### Results for crystals that contain zinc: density and mean nearest-neighbour distance

Below are 10 crystals that contain zinc with their density and mean nearest-neighbour distance, as calculated in MACE 0.3.16 with MACE-MPA-0+D3(BJ). The mean atomic mass column is taken from the formula rather than from the calculations.

| crystal | density (g/cm³) | mean nearest-neighbour distance (Å) | mean atomic mass (u) |
|---|---|---|---|
| Mg4ZnO5 (I4/mmm) | 4.25 | 2.102 | 24.3 |
| Mg2ZnCl6 (C2/m) | 2.79 | 2.480 | 36.3 |
| Rb2ZnNiCl6 (P-3m1) | 3.34 | 2.633 | 50.8 |
| Zn3P2 (P4_2/nmc) | 4.74 | 2.356 | 51.6 |
| CsZnCl3 (cubic perovskite) | 4.06 | 2.704 | 60.9 |
| MgZnCdSe3 (P3m1) | 4.70 | 2.528 | 73.2 |
| Zn2Cd2TeSe3 (R3m) | 5.50 | 2.554 | 90.0 |
| ZnCdTeSe (P3m1) | 5.57 | 2.559 | 96.1 |
| ZnCdHgTe3 (Cm) | 6.42 | 2.712 | 126.9 |
| HgZnTe2 (P3m1) | 6.80 | 2.720 | 130.3 |

There is a rough trend that the mean atomic mass is higher where the density is higher. Mg4ZnO5 and Rb2ZnNiCl6 do not follow this. The density of Mg4ZnO5 is higher (4.25 g/cm³ versus 3.34 g/cm³), but its mean atomic mass of 24.3 u is lower than the 50.8 u of Rb2ZnNiCl6. Although the atoms in Rb2ZnNiCl6 are heavier than those in Mg4ZnO5, Rb2ZnNiCl6 is less dense because each atom takes up more space: 25.3 Å³ compared with 9.5 Å³.